Calculated longitudinal speed of sound, elastic constant C33 and density for crystals that contain gold

Here are calculated values for 8 crystals that contain gold, covering longitudinal speed of sound, elastic constant C33 and density, obtained with PET-OMat-S using UPET.

| crystal | structure | longitudinal speed of sound (km/s) | C33 (GPa) | density (g/cm³) |
|---|---|---|---|---|
| GaAuO2 | R-3m | 4.8 | 402.85 | 9.89 |
| Ni3Au | R-3m | 4.6 | 276.28 | 12.05 |
| CuAuPd2 | P3m1 | 4.0 | 237.15 | 12.90 |
| InAuP2 | P-4m2 | 3.6 | 52.29 | 6.68 |
| InCu2Au | P4/mmm | 3.6 | 115.18 | 11.53 |
| NiAuSn2 | P3m1 | 3.6 | 148.45 | 10.11 |
| CuAuI2 | R3m | 2.7 | 62.91 | 6.84 |
| RbCd6Au4 | P-6m2 | 2.6 | 63.64 | 9.78 |

There is a general tendency for the density to be higher where the elastic constant C33 is higher, with some exceptions. The trend breaks for GaAuO2 relative to CuAuPd2, where a higher elastic constant C33 (402.85 GPa rather than 237.15 GPa) comes with a density that is lower, namely 9.89 g/cm³ rather than 12.90 g/cm³. For CuAuI2 and RbCd6Au4 the elastic constant C33 is practically the same (62.91 GPa and 63.64 GPa), whereas the density comes out at 6.84 g/cm³ and 9.78 g/cm³ respectively.